### Table of change in volume per atom and distance to the site's neighbours for point defects in crystals that contain antimony

The 11 point defects in crystals that contain antimony in the table come with their change in volume per atom and distance to the site's neighbours. These are r2SCAN+D3(BJ) results from the unnamed code.

| crystal | crystal structure | defect | change in volume (%) | mean distance to neighbours (Å) |
|---|---|---|---|---|
| SbI3Cl8 | P-1 | O-doped, cell of 36 atoms | -1.6 | 1.829 |
| Sb2S3 | Pnma | Ge-doped, cell of 40 atoms | -0.2 | 2.298 |
| Ga2SbAs | Pmm2 | 16.7% Sn | 1.9 | 2.597 |
| Al6SbAs5 | P3m1 | Hg-doped, cell of 48 atoms | 0.7 | 2.602 |
| GaSb | zinc blende | 12.5% Ag | 0.4 | 2.658 |
| Sb8Te3 | R-3m | 12.5% Nb | -8.4 | 2.819 |
| Sb2AsS2 | C2/m | I-doped, cell of 30 atoms | 3.1 | 2.923 |
| Sb8Se3 | R-3m | Te-doped, cell of 33 atoms | 1.1 | 3.008 |
| BiSbTeSe2 | R3m | P-doped, cell of 35 atoms | -1.1 | 3.018 |
| Sb2Te2Se | R-3m | Bi-doped, cell of 35 atoms | 0.5 | 3.044 |
| Bi3SbTe6 | R3m | 16.7% Sn | -1.6 | 3.095 |

Knowing the change in volume per atom tells little about the distance to the site's neighbours here. The distance to the site's neighbours ranges from 1.829 Å for O-doped SbI3Cl8 to 3.095 Å for Bi3SbTe6 with 16.7% Sn. The mean distance to the site's neighbours is 2.994 Å for the 4 crystals that contain tellurium. It is 2.559 Å for all other entries.